This table collects the shear modulus, band gap, formation energy and mean nearest-neighbour distance of 9 crystals of space group C2/m. Each value was calculated in VASP with PBEsol.

```
crystal     shear modulus (GPa)  band gap (eV)  formation energy (eV/atom)  mean nearest-neighbour distance (Å)
Na5Br2Cl3                    14          4.482                      -1.766                                 2.80
Tl2BiSbSe4                   23          0.000                      -0.379                                 2.97
Al2InCu3O6                   65          1.323                      -1.796                                 1.88
Ta2CdO6                      50          3.665                      -2.526                                 1.92
K4AgAuAs2                    12          1.032                      -0.431                                 2.94
Y2Si2O7                      60          4.824                      -3.343                                 1.75
AgAuPt2                      60          0.000                      -0.019                                 2.78
LaY2Cu3O6                    32          2.531                      -2.411                                 1.93
Al2GaCu3O6                   75          1.627                      -1.901                                 1.87
```

The shear modulus ranges from 12 GPa for K4AgAuAs2 to 75 GPa for Al2GaCu3O6. The table shows a tendency for the shear modulus to be lower in crystals whose mean nearest-neighbour distance is larger. Al2InCu3O6 and Y2Si2O7 run against this tendency. Al2InCu3O6 has the larger mean nearest-neighbour distance of the two (1.88 Å and 1.75 Å), while its shear modulus is higher (65 GPa and 60 GPa). Na5Br2Cl3 and AgAuPt2 have nearly the same mean nearest-neighbour distance, 2.80 Å and 2.78 Å, but clearly different values of shear modulus, 14 GPa and 60 GPa. Of the crystals in the table, 5 contain oxygen. Their mean shear modulus is 56 GPa, against 27 GPa for the others. The band gaps from PBEsol usually underestimate the measured ones.